Here we present elastic constant C12, elastic constant C44, mean nearest-neighbour distance and Debye temperature for 9 crystals of space group P6_3/mmc, all calculated with PET-OMAD-S in UPET.

```
crystal  C12 (GPa)  C44 (GPa)  mean nearest-neighbour distance (Å)  elastic Debye temperature (K)
MgAlAu2      83.76      38.58                                2.688                            261
AlCuO2       80.44      33.36                                1.867                            599
Nb2SiAs     103.34     135.17                                2.536                            414
GaInS3       79.15      38.03                                2.449                            288
ScOs2       191.23      59.16                                2.680                            284
Li9Ge4       29.03      20.40                                2.570                            383
Ag3As        97.93       9.47                                2.635                            150
BaLiSb       15.28      25.50                                3.077                            232
Hf2SN2      164.84      77.21                                2.234                            382
```

Among these crystals, AlCuO2 has the highest Debye temperature (599 K) and Ag3As the lowest (150 K). Crystals with a larger mean nearest-neighbour distance tend to have a lower Debye temperature. Compare MgAlAu2 and Ag3As: the mean nearest-neighbour distance is larger for MgAlAu2 (2.688 Å against 2.635 Å), while the Debye temperature of MgAlAu2 is higher (261 K against 150 K). Nb2SiAs and Hf2SN2 do not follow the tendency either, since Nb2SiAs has the larger mean nearest-neighbour distance (2.536 Å vs. 2.234 Å) while its Debye temperature is higher than that of Hf2SN2 (414 K vs. 382 K).